Longitudinal speed of sound, transverse speed of sound and Poisson's ratio of crystals that contain platinum

We calculated the longitudinal speed of sound, transverse speed of sound and Poisson's ratio of 14 crystals that contain platinum at the PET-OMat-S level with UPET 0.3.1. The values are listed in the table below. The mean atomic mass requires no calculation, being determined by the composition of each crystal.

| crystal | longitudinal speed of sound (km/s) | transverse speed of sound (km/s) | Poisson's ratio | mean atomic mass (u) |
|---|---|---|---|---|
| FePd2Pt (Pmmm) | 3.97 | 2.43 | 0.1997 | 116 |
| CoNiPtRu (Pmm2) | 5.09 | 2.84 | 0.2740 | 103 |
| Co2Ni4Pt3 (C2/m) | 4.75 | 2.54 | 0.3007 | 104 |
| MnNi4PdPt2 (Pmm2) | 4.62 | 2.44 | 0.3059 | 98 |
| Al4NiPtIrRu (Pmmm) | 5.48 | 2.90 | 0.3060 | 82 |
| VPdPt (Fddd) | 4.94 | 2.58 | 0.3117 | 117 |
| Ni6PdPt (P4/mmm) | 5.24 | 2.74 | 0.3122 | 82 |
| Ti2TaNi6Pt3 (Pmm2) | 5.11 | 2.67 | 0.3126 | 101 |
| Ti4Pd3PtGe4 (P-43m) | 5.21 | 2.67 | 0.3214 | 83 |
| MnFe2Pt5 (I4/mmm) | 4.38 | 2.22 | 0.3278 | 143 |
| CoPtSi2 (P4mm) | 5.33 | 2.60 | 0.3414 | 78 |
| VPt7Si5Ge3 (Pm) | 4.41 | 2.16 | 0.3420 | 111 |
| AlCu3Pt4 (I4/mmm) | 4.28 | 2.04 | 0.3526 | 125 |
| Pt4SiGe (C2/m) | 4.18 | 1.92 | 0.3664 | 147 |

Crystals with a higher transverse speed of sound generally also have a higher longitudinal speed of sound, although the trend is not without exceptions. The trend does not hold for CoNiPtRu and CoPtSi2. The transverse speed of sound is higher for CoNiPtRu (2.84 km/s) than for CoPtSi2 (2.60 km/s), but the longitudinal speed of sound of CoNiPtRu, 5.09 km/s, is lower than the 5.33 km/s of CoPtSi2.